Table: density, band gap and volume per atom of crystals of space group P-4m2

We calculated density, band gap and volume per atom for 10 crystals of space group P-4m2. The method was PBE and the program was the unnamed code. The results are collected in the table below. Keep in mind that the mean atomic mass is fixed by the formula. It is not an outcome of the calculations.

```
crystal	density (g/cm³)	mean atomic mass (u)	band gap (eV)	volume per atom (Å³)
GaAl3N4	3.9	25.84	3.21	10.93
Ga3InN4	6.2	47.50	0.74	12.75
Ga3AsP2	4.4	57.67	1.01	21.77
Mn2RuSe4	5.2	75.26	0.00	24.05
GaIn3P4	4.5	67.26	0.57	24.99
In2Sb3O	6.4	101.82	0.00	26.32
Ga3In2As3	5.1	82.95	0.00	27.24
AlIn5Sb6	5.2	110.97	0.00	35.36
BaBCl3	2.1	50.90	1.83	40.49
CuGe3Sb2I	3.8	93.12	0.09	40.82
```

It helps to look at a subset. Among the crystals, 3 contain antimony. Their mean band gap is 0.03 eV, against 1.05 eV for the remaining ones. Compare the columns for band gap and mean atomic mass. Where the band gap is larger, the mean atomic mass is mostly lower. CuGe3Sb2I and Mn2RuSe4 go against this tendency. CuGe3Sb2I has the larger band gap of the two (0.09 eV and 0.00 eV), but its mean atomic mass of 93.12 u is higher than that of Mn2RuSe4, which is 75.26 u.